This section collects formation energy, density and volume per atom for 12 crystals of space group P-3m1. The values are results of PBEsol calculations carried out with GPAW 26.7.0. Unlike the other columns, the mean atomic mass is taken from the formula and not from the calculations.

| crystal | mean atomic mass (u) | formation energy (eV/atom) | density (g/cm³) | volume per atom (Å³) |
|---|---|---|---|---|
| Ti4AlGaC2 | 39 | -0.790 | 4.797 | 13.5 |
| KInBr2 | 78 | -1.245 | 3.737 | 34.9 |
| Pb3Te2Se | 159 | -0.414 | 8.393 | 31.5 |
| Al2FeCo3 | 48 | -0.421 | 7.048 | 11.3 |
| La2ScIn9 | 113 | -0.469 | 7.623 | 24.6 |
| IrMo | 144 | -0.064 | 16.262 | 14.7 |
| Zn2Fe3Au | 83 | 0.021 | 10.555 | 13.0 |
| Y3ZnAg2 | 91 | -0.356 | 6.717 | 22.6 |
| Cs2HfCdBr6 | 104 | -1.441 | 5.183 | 33.2 |
| Ba3SrNb2O9 | 55 | -2.978 | 5.934 | 15.5 |
| TiGeO4 | 31 | -2.260 | 2.230 | 22.9 |
| Rb4PtSnBr12 | 90 | -1.240 | 4.336 | 34.4 |

- At the upper end of the formation energy column stands Zn2Fe3Au with 0.021 eV/atom. At the lower end stands Ba3SrNb2O9 with -2.978 eV/atom.
- The density and the formation energy tend to rise together: a higher density usually comes with a higher formation energy.
- Not every pair follows the rule. For Ba3SrNb2O9 the density is 5.934 g/cm³ and for KInBr2 it is 3.737 g/cm³, yet the formation energy of Ba3SrNb2O9 (-2.978 eV/atom) is lower than that of KInBr2 (-1.245 eV/atom).